Table of change in volume per atom, density of states near the Fermi level and substitution energy for point defects in crystals that contain aluminium

PBEsol calculations in VASP supply the change in volume per atom, density of states near the Fermi level and substitution energy for the 15 point defects in crystals that contain aluminium of this table.

```
crystal     crystal structure                      defect  change in volume (%)  DOS within 0.4 eV of the Fermi level (states/eV per atom)  substitution energy (eV)
Zr3TaAl2C2               P3m1   N-doped, cell of 32 atoms                -0.774                                                        0.4                      -2.4
Ti4AlSbC2               P-6m2  Ge-doped, cell of 32 atoms                -0.665                                                        0.5                      -0.6
MgAl2Cu                  Cmcm  Co-doped, cell of 32 atoms                -0.613                                                        0.3                      -0.4
AlFeCo2               Heusler  Ga-doped, cell of 32 atoms                 0.249                                                        0.5                      -0.4
AlCoAg                   P3m1  Cd-doped, cell of 27 atoms                 1.337                                                        0.8                      -0.1
TiTaAl2                  Pmmm  Mo-doped, cell of 32 atoms                -0.593                                                        0.7                       0.1
Al7Cu                    C2/m  Si-doped, cell of 24 atoms                -0.799                                                        0.4                       0.2
ScAl                CsCl type  Ti-doped, cell of 32 atoms                -1.091                                                        0.5                       0.6
Al4RhRu3                Im-3m  Ni-doped, cell of 32 atoms                -0.543                                                        0.6                       0.7
ZrAl2                P6_3/mmc  Cd-doped, cell of 36 atoms                 0.673                                                        0.4                       0.7
TaNbAl6                  C2/m  Sn-doped, cell of 24 atoms                 1.681                                                        0.2                       1.0
Ti3AlCo4                Im-3m  Sn-doped, cell of 32 atoms                 1.664                                                        0.9                       1.1
Al6NiPt3                 P3m1  Au-doped, cell of 30 atoms                 0.689                                                        0.2                       1.3
Al5Mo                  P6_322  Pb-doped, cell of 36 atoms                 2.130                                                        0.2                       2.1
AlB2                   P6/mmm  Hg-doped, cell of 24 atoms                 5.327                                                        0.2                       3.8
```

Of the crystals listed, Hg-doped AlB2 has the largest change in volume per atom, at 5.327 %, and Ti-doped ScAl the smallest, at -1.091 %. Where the substitution energy is higher, the change in volume per atom is usually larger as well. Compared with Ga-doped AlFeCo2, Ti-doped ScAl has the higher substitution energy (0.6 eV against -0.4 eV) and still the smaller change in volume per atom (-1.091 % against 0.249 %). The defects carry no charge, and the energies assume exchange of atoms with the pure elements.